### Density, volume per atom and minimum direct gap for a set of crystals that contain tin

Each row gives density, volume per atom and minimum direct gap for one of 10 crystals that contain tin. The values come from r2SCAN+D3(BJ)-ATM calculations in the unnamed plane-wave code.

```
crystal	structure	density (g/cm³)	volume per atom (Å³)	minimum direct gap (eV)
SnO2	P4_2/mnm	6.94	12.0	1.8
Sn2Bi2O7	Fd-3m	8.55	13.5	3.5
Sn3N4	I-43d	6.65	14.7	0.6
Zr2AuIrSn2	R3m	10.27	21.8	1.6
ZnAg2SnS4	Pmn2_1	4.84	22.7	0.8
Zr3SnS8	Imm2	3.93	22.8	0.7
ZnSnAsP	R3m	5.09	23.6	0.3
Sn4Se5S3	Cm	5.27	25.4	1.2
CaCdSn2P4	I-4	3.96	26.9	1.2
HfSnO4	F-43m	3.41	29.3	4.5
```

- A larger volume per atom tends to go with a lower density. This is a tendency, not a strict rule.
- The tendency does not hold for Zr2AuIrSn2 and SnO2. Here Zr2AuIrSn2 has the larger volume per atom, 21.8 Å³ against 12.0 Å³, but a higher density, 10.27 g/cm³ against 6.94 g/cm³.
- Zr2AuIrSn2 is denser than SnO2 even though its volume per atom is larger. This is because its atoms are heavier on average, at 135 u against 50 u.
- The same happens for Sn4Se5S3 and ZnAg2SnS4. Of the two, Sn4Se5S3 has the larger volume per atom (25.4 Å³ vs. 22.7 Å³). Its density is still higher (5.27 g/cm³ vs. 4.84 g/cm³).
- Sn4Se5S3 has the larger volume per atom, yet it is denser than ZnAg2SnS4. Its atoms are heavier on average: 80 u against 66 u. Density is the mean atomic mass divided by the volume per atom, so the heavier atoms outweigh the larger volume.
- Zr2AuIrSn2 has the highest density in the table, at 10.27 g/cm³. HfSnO4 has the lowest, at 3.41 g/cm³.